### Calculated distance to the site's neighbours and change in volume per atom for point defects in crystals that contain copper

Below, the table shows the distance to the site's neighbours and change in volume per atom of 9 point defects in crystals that contain copper, as we calculate them with EAM in LAMMPS 22 Jul 2025.

```
crystal   crystal structure                                              defect  mean distance to neighbours (Å)  change in volume (%)
CoCu                  P-3m1                                            8.33% Ag                             2.59                  2.41
Co2Cu4Pt                R3m  6.25% Ag, −3.6% biaxial strain in the (0001) plane                             2.56                  1.27
Cu                      fcc                          Ta-doped, cell of 27 atoms                             2.59                  1.07
CoCuAg                 P3m1                          Fe-doped, cell of 27 atoms                             2.67                  0.20
CoNiCu2               I-4m2                                            12.5% Fe                             2.53                  0.20
Ni2Cu3                 R-3m                                            7.14% Pt                             2.55                 −0.05
CuPt7                 Fm-3m                          Pd-doped, cell of 32 atoms                             2.74                 −0.06
CuAu4                  R-3m                          Pt-doped, cell of 35 atoms                             2.84                 −0.37
Cu3Pt            Cu3Au type                                            11.1% Fe                             2.53                 −0.39
```

The change in volume per atom does not follow the distance to the site's neighbours in any clear way here. The distance to the site's neighbours is almost the same for Co2Cu4Pt with 6.25% Ag (2.56 Å) and Ni2Cu3 with 7.14% Pt (2.55 Å). Their changes in volume per atom, 1.27 % and −0.05 %, are clearly different.